For 19 films with (001) faces, we calculated the mean nearest-neighbour distance, electron affinity and surface energy with PBE, using the unnamed code. The results are collected in the table that follows.

| crystal | crystal structure | film | mean nearest-neighbour distance (Å) | electron affinity (eV) | surface energy (J/m²) |
|---|---|---|---|---|---|
| RbCl(001) | rock salt | 6.7 Å | 3.286 | 1.314 | 0.1 |
| Pb3Se2S(001) | Immm | 19.6 Å | 2.964 | 4.178 | 0.4 |
| MgTe(001) | rock salt | 9.0 Å | 2.914 | 4.518 | 0.3 |
| RbF(001) | rock salt | 8.6 Å | 2.836 | 0.875 | 0.1 |
| PbSe(001) | rock salt | 6.2 Å | 2.829 | 3.206 | 0.1 |
| CdAs(001) | Pbca | 8.2 Å | 2.568 | 3.864 | 0.3 |
| SrLiSbS3(001) | P2_1/c | 12.1 Å | 2.535 | 3.171 | 0.3 |
| AgP2(001) | P2_1/c | 10.9 Å | 2.279 | 4.989 | 0.9 |
| YSc2N3(001) | Cmcm | 7.0 Å | 2.216 | 2.825 | 1.0 |
| ScN(001) | rock salt | 11.3 Å | 2.204 | 3.514 | 1.2 |
| Zr3HfO8(001) | Immm | 10.4 Å | 2.037 | 4.214 | 1.0 |
| HfO2(001) | P2_1/c | 7.9 Å | 1.998 | 2.851 | 1.2 |
| In2WO6(001) | P4_2/mnm | 4.8 Å | 1.980 | 4.252 | 1.3 |
| HfTiO4(001) | P2/c | 7.6 Å | 1.914 | 4.005 | 1.3 |
| MnMoO4(001) | P2/c | 9.9 Å | 1.840 | 4.773 | 0.6 |
| Al2O3(001) | C2/m | 5.5 Å | 1.761 | 3.538 | 0.9 |
| SiO2(001) | rutile | 16.2 Å | 1.738 | 4.219 | 2.5 |
| MgSiO3(001) | C2/m | 22.2 Å | 1.707 | 3.320 | 1.4 |
| FeSiO3(001) | C2/c | 7.5 Å | 1.698 | 4.743 | 1.3 |

Crystals with a larger mean nearest-neighbour distance tend to have a lower surface energy. One exception is ScN(001). Its mean nearest-neighbour distance of 2.204 Å is larger than the 1.840 Å of MnMoO4(001), but its surface energy, at 1.2 J/m², is higher than that of MnMoO4(001), at 0.6 J/m².